Calculated effective hole masses for crystals of space group R3 that contain oxygen

We use GPAW with PBEsol to calculate the effective hole masses of 13 crystals of space group R3 that contain oxygen. The table shows the results. We do not calculate the mean atomic mass. We take it from the formula of each crystal.

| crystal | hole mass (mₑ) | mean atomic mass (u) |
|---|---|---|
| Li7VO6 | 1.029 | 14.0 |
| TiCd2SnO6 | 1.244 | 48.7 |
| HfZn2SiO6 | 1.262 | 43.3 |
| Hf2ZnHgO6 | 1.415 | 71.9 |
| ScAl2BiO6 | 1.492 | 40.4 |
| ZrTiZn2O6 | 1.550 | 36.6 |
| Al2SnPbO6 | 1.771 | 47.6 |
| In2GeSnO6 | 1.818 | 51.7 |
| Cd2GeSnO6 | 2.003 | 51.2 |
| AlInO3 | 2.079 | 38.0 |
| LuAlGa2O6 | 2.150 | 43.7 |
| TiZn2SiO6 | 2.288 | 30.3 |
| Na2VBiO6 | 3.808 | 40.2 |

At 3.808 mₑ, the effective hole mass of Na2VBiO6 is the largest effective hole mass in the table. The smallest effective hole mass belongs to Li7VO6, with 1.029 mₑ. The effective hole mass does not follow the mean atomic mass in any clear way here. ScAl2BiO6 and Na2VBiO6 have nearly the same mean atomic mass (40.4 u and 40.2 u), but their effective hole masses differ clearly (1.492 mₑ and 3.808 mₑ).